Tabulated densities of states near the Fermi level of crystals of space group R3m

The table below lists the densities of states near the Fermi level of 20 crystals of space group R3m, as calculated with r2SCAN in the unnamed code. Structural relaxation was carried out in advance with PBEsol, not with the method used for the values reported here. The values of mean atomic mass were taken from the formulas and are not outputs of the calculations.

\begin{tabular}{lrr}
\hline
crystal & DOS within 0.2 eV of the Fermi level (states/eV per atom) & mean atomic mass (u) \\
\hline
AlInSbP & 0.022 & 74 \\
In4As2PN & 0.076 & 82 \\
InCuSe2 & 0.084 & 84 \\
Si3GeSnC3 & 0.115 & 39 \\
SiC & 0.144 & 20 \\
In2AsN & 0.163 & 80 \\
CdSnSb2 & 0.173 & 119 \\
Zr2Hf2CN3 & 0.275 & 74 \\
ZrHfN2 & 0.309 & 74 \\
BaNb3O6 & 0.309 & 51 \\
CrMo2Si2N5 & 0.340 & 37 \\
HfVN2 & 0.355 & 64 \\
SrZnGaPt & 0.412 & 104 \\
Ni3Cu3Sn2 & 0.433 & 76 \\
CaZnGaPt & 0.441 & 93 \\
BaZnGaPt & 0.444 & 117 \\
MnFeNiPt & 0.559 & 91 \\
TiMoC & 0.666 & 52 \\
CoNi2Cu2 & 0.797 & 61 \\
Co2Ni2Pt & 0.881 & 86 \\
\hline
\end{tabular}

- The density of states near the Fermi level ranges from 0.022 states/eV per atom for AlInSbP to 0.881 states/eV per atom for Co2Ni2Pt.
- No clear relation between mean atomic mass and density of states near the Fermi level is apparent in this table.
- A mean density of states near the Fermi level of 0.667 states/eV per atom is obtained for the 4 crystals that contain nickel, against 0.271 states/eV per atom for all others.